Crystals of space group P3m1: calculated band gaps

Calculations with AM05 in Quantum ESPRESSO have given us the band gaps of 14 crystals of space group P3m1, which are set out in the table below. Before these calculations, the crystal structures had been relaxed with PBEsol. The mean atomic mass depends only on the formula, so it is not an outcome of the calculations.

| crystal | band gap (eV) | mean atomic mass (u) |
|---|---|---|
| Mg6TeSe4S | 1.42 | 52 |
| Hg6TeSe4S | 0.00 | 140 |
| LaFe3O6 | 0.00 | 40 |
| Zn3Te2Se | 0.65 | 88 |
| MgZnSeS | 1.85 | 50 |
| HfTaNb2N4 | 0.00 | 75 |
| VAlC2 | 0.00 | 25 |
| Zn6TeSe4S | 0.38 | 72 |
| GaInN2 | 0.36 | 53 |
| Cd6TeSe4S | 0.00 | 96 |
| Mg2Zn3CdSe6 | 1.11 | 69 |
| Cd4Pb2Te3Se3 | 0.45 | 124 |
| AlGaPN | 0.00 | 35 |
| ScAlInN3 | 1.62 | 38 |

The mean band gap of the 3 crystals that contain magnesium is 1.46 eV. The crystals that remain have a mean band gap of 0.31 eV. Within this set, the mean atomic mass does not follow the band gap in any recognisable way.

It should be kept in mind that these calculations say nothing about whether every crystal listed can be synthesised, and some are known only from theory.